## Table of lattice parameter a and maximum zone-centre phonon frequency without LO shift for crystals of the CsCl type

The table below lists lattice parameter a and maximum zone-centre phonon frequency without LO shift for 8 crystals of the CsCl type, calculated with r2SCAN+rVV10 in the unnamed plane-wave code.

```
crystal	a (Å)	max. phonon at Γ, no LO shift (cm⁻¹)
LaAg	3.7903	100.59
GdAg	3.6267	111.91
ScAg	3.4016	168.97
CdAg	3.3211	136.89
LiAg	3.1147	336.24
AlIr	2.9862	299.97
AlRu	2.9760	327.94
AlRh	2.9710	295.01
```

LiAg has the highest maximum zone-centre phonon frequency without LO shift here, at 336.24 cm⁻¹, and LaAg the lowest, at 100.59 cm⁻¹. In most pairs of crystals, the one with the larger lattice parameter a has the lower maximum zone-centre phonon frequency without LO shift. For LiAg and AlRh the order is different: LiAg has the larger lattice parameter a (3.1147 Å versus 2.9710 Å), while its maximum zone-centre phonon frequency without LO shift (336.24 cm⁻¹) is higher than that of AlRh (295.01 cm⁻¹). Taking the 3 crystals that contain aluminium separately, their mean maximum zone-centre phonon frequency without LO shift comes to 307.64 cm⁻¹, while the others average 170.92 cm⁻¹.